### Table of defect formation energy, outward shift of the neighbours and maximum shift of a host atom, caesium vacancies

This entry records calculated defect formation energy, outward shift of the neighbours and maximum shift of a host atom for 15 caesium vacancies. All values were obtained with PET-OMat-S as implemented in UPET.

```
crystal      crystal structure                                      defect  defect formation energy (eV)  mean outward shift of neighbours (Å)  max. shift of a host atom (Å)
Cs2SiF6                  Fm-3m                Cs vacancy, cell of 35 atoms                           4.9                                 0.113                           0.12
CsTeSeO6                  Imma                Cs vacancy, cell of 35 atoms                           4.4                                −0.013                           0.11
CsRbZrCl6                F-43m                Cs vacancy, cell of 35 atoms                           4.0                                 0.047                           0.05
Cs2HfI6                  Fm-3m                Cs vacancy, cell of 35 atoms                           3.3                                 0.036                           0.04
CsK3IBr3                 Pm-3m                Cs vacancy, cell of 31 atoms                           3.1                                 0.009                           0.16
CsGeI3                     R3m                Cs vacancy, cell of 44 atoms                           3.0                                 0.096                           0.17
Cs2CdFeC6N6              Fm-3m                Cs vacancy, cell of 31 atoms                           3.0                                 0.035                           0.10
Cs2BrCl                 P4/mmm                Cs vacancy, cell of 31 atoms                           2.9                                 0.142                           0.22
CsAuSe                    Cmcm                Cs vacancy, cell of 23 atoms                           2.4                                −0.022                           0.46
CsFeSe2                   Immm                Cs vacancy, cell of 31 atoms                           2.2                                −0.018                           0.53
CsKHCl                    P4mm                Cs vacancy, cell of 31 atoms                           2.1                                 0.239                           0.29
Cs2NbF6                  P-3m1                Cs vacancy, cell of 26 atoms                           1.9                                 0.083                           0.23
Cs5AgSe3                 P-62m  Cs vacancy (3-fold site), cell of 26 atoms                           1.5                                 0.295                           0.30
Cs2PtC2                  P-3m1                Cs vacancy, cell of 29 atoms                           0.9                                 0.104                           0.31
CsH                  CsCl type                Cs vacancy, cell of 31 atoms                           0.8                                 0.122                           0.33
```

There is a general tendency for the defect formation energy to be lower in crystals whose maximum shift of a host atom is larger. The tendency does not hold for the Cs vacancy in Cs2SiF6 and the Cs vacancy in Cs2HfI6. Although the maximum shift of a host atom of the Cs vacancy in Cs2SiF6 is larger (0.12 Å, compared with 0.04 Å), its defect formation energy of 4.9 eV is higher than the 3.3 eV of the Cs vacancy in Cs2HfI6. All defects are taken as neutral. Their energies are given for exchange of atoms with the pure elements.